**Band gaps of crystals that contain calcium**

Calculated values of the band gaps are reported for 9 crystals that contain calcium. VASP was used throughout, with PBE+D3 as the method. Prior to these calculations, all structures were relaxed at the PBE level. The mean atomic mass in the table is not a result of the calculations but follows directly from the chemical formula.

```
crystal     structure  mean atomic mass (u)  band gap (eV)
CaF2         fluorite                    26           7.11
CaClF        P6_3/mmc                    32           5.55
CaMgS2           R-3m                    32           2.77
Ca2In2O5         Ima2                    43           1.01
SrCaNCl           R3m                    44           2.14
CaGaGeH          P3m1                    46           0.45
CaGa3Si          I4mm                    55           0.00
CaPbO2           Pmma                    70           1.51
SrCaCu2Se4     P4/mmm                    71           0.00
```

In most cases, the band gap is smaller where the mean atomic mass is higher. A deviation is observed for CaPbO2 compared with CaGaGeH. Its mean atomic mass is higher (70 u against 46 u), but its band gap (1.51 eV) is larger than that of CaGaGeH (0.45 eV).